Here we collect 14 point defects in crystals that contain cadmium together with their gap between filled and empty levels and defect formation energy. Every value was calculated with PBEsol, using VASP 6.6.1.

| crystal | crystal structure | defect | gap between filled and empty levels (eV) | defect formation energy (eV) |
|---|---|---|---|---|
| Cd3SeS2 | Cm | Se vacancy (site 2 of 2), cell of 35 atoms | 1.44 | 2.410 |
| Ga2CdO4 | spinel | Ga vacancy, cell of 27 atoms | 0.00 | 9.054 |
| GaIn3Cd2O8 | R-3m | In interstitial, cell of 29 atoms | 0.00 | 2.928 |
| CdHgS2 | P3m1 | S interstitial, cell of 37 atoms | 0.03 | 1.225 |
| HgCdTe2 | R3m | Hg-on-Te antisite (next to 1 Cd and 3 Hg), cell of 28 atoms | 0.00 | 1.930 |
| ZnCd4Te4Se | R3m | Te vacancy (site 3 of 4), cell of 29 atoms | 0.61 | 2.533 |
| ZnAl3GaCdO8 | R3m | O vacancy (next to 3 Al and 1 Zn), cell of 27 atoms | 1.51 | 6.060 |
| Zn2Cd3TeS4 | I-4m2 | Zn vacancy, cell of 29 atoms | 0.00 | 3.327 |
| MgZn2CdO4 | P3m1 | O vacancy (next to 1 Cd and 3 Zn), cell of 31 atoms | 1.42 | 3.438 |
| Cd6Se5S | P3m1 | Cd vacancy (site 6 of 6), cell of 35 atoms | 0.00 | 3.360 |
| Cd2HgS3 | P3m1 | S vacancy (site 2 of 6), cell of 35 atoms | 0.88 | 1.625 |
| CdSe | zinc blende | Se vacancy, cell of 31 atoms | 1.41 | 2.859 |
| Cd2TeSe | Cm | Se-on-Te antisite (site 1 of 3), cell of 24 atoms | 0.28 | -0.345 |
| MnCdSe2 | C2/m | Mn-on-Cd antisite, cell of 32 atoms | 0.20 | 0.354 |

The defect formation energy and the gap between filled and empty levels do not appear to be related in any clear way here.

Each defect is neutral, and its energy assumes that atoms are exchanged with the pure elements.